Minimum direct gaps across crystals that contain oxygen

Below are minimum direct gaps of 14 crystals that contain oxygen. None of the values is measured. They were computed in Quantum ESPRESSO 7.5 with PBEsol. All crystal structures come from an earlier relaxation with PBE. The mean atomic mass is not a calculated result. It follows from the formula.

```
crystal              minimum direct gap (eV)  mean atomic mass (u)
SiO2 (Pna2_1)                          5.628                 20.03
Mg4PdO6 (R-3c)                         1.934                 27.24
LiNbO3 (R-3)                           3.931                 29.57
V2Zn2O7 (C2/m)                         2.481                 31.33
ZrTiO4 (P-4m2)                         2.392                 33.85
ZrTiO4 (P-42_1m)                       2.361                 33.85
ScGa3O6 (Cm)                           2.440                 35.01
SnSiO4 (F-43m)                         2.761                 35.13
SnSiO4 (Cmmm)                          1.785                 35.13
AlAgMo2O8 (P2)                         1.080                 37.90
Li2TaNbO6 (R3)                         4.099                 38.37
SrCa2Zr3O9 (P4/mmm)                    3.568                 39.03
ZnO (rock salt)                        1.907                 40.69
Zr2HfO6 (P-3m1)                        3.600                 50.77
```

- For minimum direct gap, SiO2 leads with 5.628 eV. AlAgMo2O8 comes last with 1.080 eV.
- No clear trend links the mean atomic mass to the minimum direct gap here.
- By mean atomic mass, AlAgMo2O8 and Li2TaNbO6 are almost equal, at 37.90 u and 38.37 u. By minimum direct gap, they are not, at 1.080 eV and 4.099 eV.